Calculated maximum gap near the Fermi level and defect formation energy of point defects in crystals that contain mercury

For 10 point defects in crystals that contain mercury, maximum gap near the Fermi level and defect formation energy were calculated with PBEsol using GPAW 26.7.0. The results are given below.

```
crystal,crystal structure,defect,max. gap near the Fermi level (eV),defect formation energy (eV)
Zn3HgS4,Pm,"S vacancy (site 3 of 4), +2% biaxial strain in the (010) plane, cell of 31 atoms",1.3,3.851
MgHgS2,R3m,"S vacancy (next to 1 Hg and 3 Mg), cell of 27 atoms",1.2,2.559
Mg2HgTe2Se,I-4m2,"Mg-on-Hg antisite, +2.4% biaxial strain in the (001) plane, cell of 30 atoms",1.0,-1.331
Ga2HgS4,I-4,"S interstitial, cell of 36 atoms",1.0,1.595
Zn2BeHgTe4,Pm,"Te interstitial, cell of 33 atoms",0.9,1.409
Zn5HgTe6,P3m1,"Te vacancy (site 4 of 6), cell of 35 atoms",0.7,1.488
Cd3HgSe4,R3m,"Hg vacancy, cell of 31 atoms",0.4,2.379
ZnHg2Te3,C2,"Zn vacancy, cell of 23 atoms",0.3,1.490
HgZnTe2,R3m,"Zn vacancy, cell of 27 atoms",0.3,1.876
CdHgSeS,Pmm2,"Se-on-Hg antisite, cell of 32 atoms",0.2,1.846
```

In this table, defect formation energy and maximum gap near the Fermi level appear unrelated. Of all entries, the S vacancy in Zn3HgS4 shows the highest defect formation energy (3.851 eV) and the Mg-on-Hg antisite in Mg2HgTe2Se the lowest (-1.331 eV). Each defect is neutral, and the reference for its energy is the pure elements with which atoms are exchanged.